The table below lists the volume per atom and density of 17 crystals of space group I-4, as calculated with PET-OMat-S in UPET. The column for mean atomic mass is included for comparison. It is fixed by the formula rather than obtained from the calculations.

```
crystal      mean atomic mass (u)  volume per atom (Å³)  density (g/cm³)
Si5CN8                      18.89                 9.065              3.5
LiGeBO4                     22.05                10.355              3.5
Y2AlGaN4                    41.32                13.344              5.1
MgCu2SnS4                   49.79                21.035              3.9
Hf2NbVO8                    52.40                11.014              7.9
NaLaW2O8                    54.80                14.394              6.3
Li2CdSiSe4                  58.78                24.927              3.9
ZnAl2Se4                    62.18                24.862              4.2
MgHgGe2As4                  83.73                26.042              5.3
InCdAgSiSe4                 84.88                29.594              4.8
Cd2GeSnAs4                  89.48                27.980              5.3
CdAg2SnSe4                  95.34                28.981              5.5
GaInCu2Te4                 102.75                29.675              5.7
In2HgSe4                   106.59                30.605              5.8
MgHgPb2As4                 117.37                30.807              6.3
Cd4HgTe5                   128.82                36.499              5.9
Ge5SnPb4                   131.07                32.725              6.7
```

The largest volume per atom in the table belongs to Cd4HgTe5, at 36.499 Å³, and the smallest to Si5CN8, at 9.065 Å³. By and large, volume per atom and mean atomic mass rise together in this table, with a larger volume per atom usually meaning a higher mean atomic mass. An exception is Y2AlGaN4: its volume per atom is larger than that of Hf2NbVO8 (13.344 Å³ against 11.014 Å³), yet its mean atomic mass is lower (41.32 u against 52.40 u). The mean volume per atom is 11.921 Å³ for the 3 crystals that contain oxygen and 26.153 Å³ for the rest of the table.